### Calculated static permittivity, electronic permittivity and density of crystals that contain tin

Calculated values of static permittivity, electronic permittivity and density are given below for 14 crystals that contain tin. All calculations used PBEsol and were run in VASP. Whether each of these crystals can actually be prepared is not shown by such calculations, and some of them are purely hypothetical.

```
crystal           static relative permittivity  electronic relative permittivity  density (g/cm³)
Ge2SnO6 (C2)                                 7                               3.4            4.524
SiSnC2O8 (Imm2)                              7                               3.2            3.594
Si3Ge2SnN8 (Pm)                             10                               4.9            4.586
Si3Ge2SnN8 (C2)                             12                               5.4            4.961
Mg2GeSnP4 (I-4)                             12                               9.6            3.234
Mg4ZrSnO8 (P2/m)                            14                               3.7            4.577
SiGeSnN4 (Cc)                               14                               5.9            5.492
Ca2TiSnO6 (R3)                              15                               4.4            4.483
HfSnO4 (P2_1/c)                             18                               4.6            8.123
Mg2GeSnO6 (C2/m)                            19                               4.1            5.554
TiSn3O8 (Cmmm)                              21                               5.2            6.262
SnSb2O6 (P-31m)                             24                               5.3            5.930
ZnGeSn2O6 (R3)                              39                               6.2            6.511
TiSn3O8 (I-42m)                            122                               5.7            6.693
```

For the 3 entries that contain titanium, the mean static permittivity is 53. The remaining entries have a mean of 16. Crystals whose static permittivity is higher mostly show a higher density as well. This does not hold for every pair. Ca2TiSnO6 has the higher static permittivity (15 against 12 for Si3Ge2SnN8 (C2)), yet its density is lower: 4.483 g/cm³ against 4.961 g/cm³. Mg2GeSnP4 and Ge2SnO6 should be flagged as well. In spite of the higher static permittivity of Mg2GeSnP4 (12, compared with 7 for Ge2SnO6), the density of Mg2GeSnP4 is lower, at 3.234 g/cm³ against 4.524 g/cm³.